**Band gaps across crystals of space group Cm**

Using SIESTA 5.4.2 at the LDA level, we have calculated the band gaps of 14 crystals of space group Cm, and the table below sets them side by side. All crystal structures had first been relaxed with PBEsol, and the calculations were then carried out on those structures. We should add that the mean atomic mass does not come from the calculations, since it is fixed by the chemical formula alone.

| crystal | band gap (eV) | mean atomic mass (u) |
|---|---|---|
| In2CuAg9Sn4 | 0.00 | 109 |
| Zr2Nb3C2N3 | 0.00 | 53 |
| Hg4TeSeS2 | 0.00 | 134 |
| Nb4AsP3 | 0.00 | 67 |
| Ni8Si7Ge | 0.00 | 46 |
| In3Cu5O4 | 0.00 | 61 |
| AlIn2BP4 | 0.34 | 49 |
| Al2GaSb3 | 0.58 | 81 |
| YSc3InN5 | 0.62 | 41 |
| ZnCd3Se2S2 | 0.93 | 78 |
| Al2GaInP4 | 1.32 | 45 |
| Mg5SnO6 | 1.77 | 28 |
| Al2Ga3BN6 | 3.19 | 30 |
| Sc2SiGeO7 | 4.35 | 28 |

We can see a general tendency here: where the mean atomic mass is higher, the band gap is mostly smaller. Looking closely, ZnCd3Se2S2 and Ni8Si7Ge do not fit the pattern. The mean atomic mass is 78 u for ZnCd3Se2S2 and 46 u for Ni8Si7Ge, while the band gap is 0.93 eV for ZnCd3Se2S2 and 0.00 eV for Ni8Si7Ge, so the band gap of ZnCd3Se2S2 is larger. If we separate out the 3 crystals that contain oxygen, their mean band gap comes to 2.04 eV, compared with 0.63 eV for the others.